Table of net spin moments per atom: crystals of four elements

The net spin moments per atom of 6 crystals of four elements were computed with VASP, using optB86b-vdW, and are shown in the following table. The calculations used structures that had first been relaxed with r2SCAN. The mean atomic mass column needs no calculation, since it follows from the formula alone.

\begin{tabular}{lrrr}
\hline
crystal & structure & mean atomic mass (u) & net moment per atom (μB) \\
\hline
MnCd2Re5Ge4 & Cmmm & 125.11 & 0.26 \\
Mn3Cd2Re3Ge4 & Cmmm & 103.23 & 0.72 \\
V3Pd3Pt2Ge2 & P3m1 & 100.75 & 0.11 \\
VCo2SiGe & Cmcm & 53.90 & 0.18 \\
Ca2PtRhO6 & C2/m & 47.41 & 0.10 \\
TiCrCN & Cm & 31.47 & 0.00 \\
\hline
\end{tabular}

As a rule, the mean atomic mass is higher where the net spin moment per atom is larger, though the rule is not strict. The tendency does not hold for Mn3Cd2Re3Ge4 and MnCd2Re5Ge4. With 0.72 μB against 0.26 μB, Mn3Cd2Re3Ge4 has the larger net spin moment per atom, but with 103.23 u against 125.11 u, its mean atomic mass is lower. Of the crystals in the table, Mn3Cd2Re3Ge4 has the largest net spin moment per atom (0.72 μB) and TiCrCN the smallest (0.00 μB).